## Crystals of space group P4/nmm that contain chlorine: computed band gap and lattice parameter a

This table holds 10 crystals of space group P4/nmm that contain chlorine. Its columns give the band gap and lattice parameter a. All values came from PBE calculations in SIESTA 5.4.2.

\begin{tabular}{lrr}
\hline
crystal & band gap (eV) & a (Å) \\
\hline
SrClF & 6.177 & 4.15 \\
BaClF & 5.926 & 4.40 \\
CaClF & 5.877 & 3.92 \\
LaClO & 4.154 & 4.15 \\
BaHCl & 3.814 & 4.43 \\
PbClF & 3.440 & 4.14 \\
TiBrCl & 0.852 & 4.58 \\
CrBrCl & 0.000 & 4.60 \\
HfBrCl & 0.000 & 4.57 \\
ZrBrCl & 0.000 & 4.64 \\
\hline
\end{tabular}

Band gap and lattice parameter a tended to move in opposite directions. A larger band gap usually came with a smaller lattice parameter a. Compare BaClF with PbClF. The band gap of BaClF was 5.926 eV, that of PbClF was 3.440 eV. The lattice parameter a came to 4.40 Å and 4.14 Å. So the lattice parameter a of BaClF was larger, against the tendency. SrClF and CaClF also broke the trend. The band gap of SrClF was 6.177 eV, and that of CaClF was 5.877 eV. So SrClF had the larger band gap. Even so, its lattice parameter a of 4.15 Å was larger than the 3.92 Å of CaClF. ZrBrCl had the largest lattice parameter a in the table, 4.64 Å. CaClF had the smallest, 3.92 Å.